# Surface energy and mean nearest-neighbour distance computed for a set of films that contain indium

Below are the surface energy and mean nearest-neighbour distance of 8 films that contain indium. They were calculated with UPET, using PET-MAD-S 1.6+D3(BJ).

| crystal | crystal structure | film | surface energy (J/m²) | mean nearest-neighbour distance (Å) |
|---|---|---|---|---|
| GaInSb2(11-20) | P3m1 | 9.1 Å | 0.54 | 2.6806 |
| Ga2InSbAs2(11-20) | P3m1 | 6.4 Å | 0.64 | 2.5182 |
| AlInSbAs(11-20) | P3m1 | 4.3 Å | 0.59 | 2.5033 |
| Ga3In2SbAs4(100) | I-4m2 | 4.2 Å | 0.59 | 2.4821 |
| Al2Ga2InAs5(010) | Cm | 6.2 Å | 0.90 | 2.4505 |
| InCuSe2(110) | I-42d | 8.3 Å | 0.56 | 2.4114 |
| Y2Sc2InN5(100) | C2/m | 14.3 Å | 3.52 | 2.1742 |
| ScInN2(100) | C2/m | 4.8 Å | 2.70 | 2.1027 |

Mean nearest-neighbour distance and surface energy tended to move in opposite directions: where the mean nearest-neighbour distance was larger, the surface energy was mostly lower. One exception was Ga2InSbAs2(11-20): its mean nearest-neighbour distance was larger than that of InCuSe2(110) (2.5182 Å against 2.4114 Å), yet its surface energy was higher (0.64 J/m² against 0.56 J/m²). The mean surface energy was 0.59 J/m² for the 4 crystals that contain antimony, and 1.92 J/m² for the rest. The highest surface energy was found for Y2Sc2InN5(100), at 3.52 J/m². The lowest surface energy belonged to GaInSb2(11-20), at 0.54 J/m².